Calculated values of band gaps for crystals that contain phosphorus

Calculations with GLLB-SC in GPAW were carried out for 12 crystals that contain phosphorus. The resulting band gaps are summarized in the table. The crystal structures had previously been relaxed with LDA. Unlike the other quantities, the mean atomic mass was not calculated but derived from the formula.

\begin{tabular}{lrr}
\hline
crystal & band gap (eV) & mean atomic mass (u) \\
\hline
AlP (zinc blende) & 2.71 & 29.0 \\
Al2GaP3 (P3m1) & 2.60 & 36.1 \\
Al3AsP2 (P3m1) & 2.35 & 36.3 \\
Al3AsP2 (Imm2) & 2.52 & 36.3 \\
Al2AsP (P-4m2) & 2.19 & 40.0 \\
AlGa2P3 (P3m1) & 2.58 & 43.2 \\
Al2InP3 (I-4m2) & 2.68 & 43.6 \\
Ga2AsP (R3m) & 2.03 & 61.3 \\
Ga2AsP (P3m1) & 1.69 & 61.3 \\
AlInAsP (R3m) & 2.41 & 61.9 \\
InP (zinc blende) & 1.67 & 72.9 \\
In3AsP2 (P3m1) & 1.02 & 80.2 \\
\hline
\end{tabular}

In most cases, the band gap is smaller where the mean atomic mass is higher. Counter to the trend, Al2InP3 shows a band gap of 2.68 eV, which is larger than the 2.35 eV found for Al3AsP2 (P3m1), even though Al2InP3 has the higher mean atomic mass (43.6 u against 36.3 u). In the comparison of AlInAsP with Al2AsP, a similar deviation is observed. The higher mean atomic mass is found for AlInAsP, with 61.9 u against 40.0 u, while the band gap of AlInAsP, 2.41 eV, is larger than the 2.19 eV calculated for Al2AsP.